### Table of electron affinity and minimum direct gap for films with (100) faces

Listed below are 9 films with (100) faces with their electron affinity and minimum direct gap, as obtained from PBE calculations in SIESTA.

| crystal | crystal structure | film | electron affinity (eV) | minimum direct gap (eV) |
|---|---|---|---|---|
| Ca2As(100) | I4/mmm | 4.6 Å | 0.75 | 0.553 |
| Al3Ga2As5(100) | Imm2 | 6.1 Å | 4.77 | 0.649 |
| Sr4Sb2O(100) | I4/mmm | 10.0 Å | 1.49 | 0.741 |
| HfSnO4(100) | Cmmm | 6.8 Å | 5.95 | 1.620 |
| GaIn4As5(100) | Imm2 | 4.3 Å | 3.45 | 1.706 |
| Al3B2P5(100) | Imm2 | 3.6 Å | 4.00 | 1.836 |
| MgZnO2(100) | Ama2 | 14.8 Å | 3.56 | 1.859 |
| LiSiNO(100) | Pca2_1 | 10.5 Å | 2.40 | 3.644 |
| Si2CN4(100) | Aea2 | 13.8 Å | 2.94 | 3.699 |

The data give no consistent trend of electron affinity with minimum direct gap. Of all entries, HfSnO4(100) has the largest electron affinity, 5.95 eV, and Ca2As(100) the smallest electron affinity, 0.75 eV.